The table lists the band gap and layer spacing of 12 sheets that contain selenium, calculated with r2SCAN+D3(BJ) in VASP.

```
crystal                            form  band gap (eV)  layer spacing (Å)
PtSe2                          2 layers          0.645              5.389
TiSe2              parallel, Se over Se          0.000              6.672
WMo2Se6                        2 layers          1.340              6.533
Sb2TeSeS                       3 layers          0.512              9.730
Ga2TeSe            parallel, Te over Se          1.339              8.954
GeTeSe                         2 layers          0.000              6.597
WSe2                           2 layers          1.519              6.562
TaSe2                          2 layers          0.000              6.317
ZrHfSe3S                       3 layers          0.778              6.147
Bi3SbTeSe3S2                   2 layers          0.518              9.790
GeAsSe                         3 layers          2.025              5.994
In2SeS        parallel, S over a hollow          1.626              8.319
```

- Within this table, the layer spacing could not be predicted from the band gap.
- With 1.340 eV and 1.339 eV, WMo2Se6 and Ga2TeSe hardly differed in band gap. Their layer spacing, however, was 6.533 Å and 8.954 Å.
- With 9.790 Å, Bi3SbTeSe3S2 showed the largest layer spacing of all entries. At the other end, the layer spacing of PtSe2 was 5.389 Å.